The data set covers 11 crystals that contain sulfur. For each of them the table gives the formation energy, Fermi velocity and volume per atom, calculated with PBEsol in GPAW.

| crystal | formation energy (eV/atom) | mean Fermi velocity (×10⁵ m/s) | volume per atom (Å³) |
|---|---|---|---|
| TlBiS2 (P-6m2) | -0.11 | 3.55 | 29.3 |
| HgPbTeS (P4/mmm) | -0.24 | 6.60 | 26.8 |
| WS3 (ReO3 type) | -0.05 | 5.42 | 25.0 |
| SnS (NiAs type) | -0.39 | 6.58 | 23.6 |
| NaS (rock salt) | -0.29 | 2.12 | 21.9 |
| InS (NiAs type) | -0.42 | 6.80 | 21.7 |
| CaCuS2 (P4/mmm) | -1.05 | 7.00 | 19.3 |
| ZnS (rock salt) | -0.56 | 3.66 | 15.8 |
| TiS (WC type) | -1.65 | 2.23 | 14.3 |
| TaVS2 (R-3m) | -0.58 | 3.25 | 14.3 |
| VS (NiAs type) | -1.04 | 3.68 | 12.9 |

The Fermi velocity is highest for CaCuS2, at 7.00 ×10⁵ m/s, and lowest for NaS, at 2.12 ×10⁵ m/s. The Fermi velocity and the volume per atom appear unrelated in this set of crystals.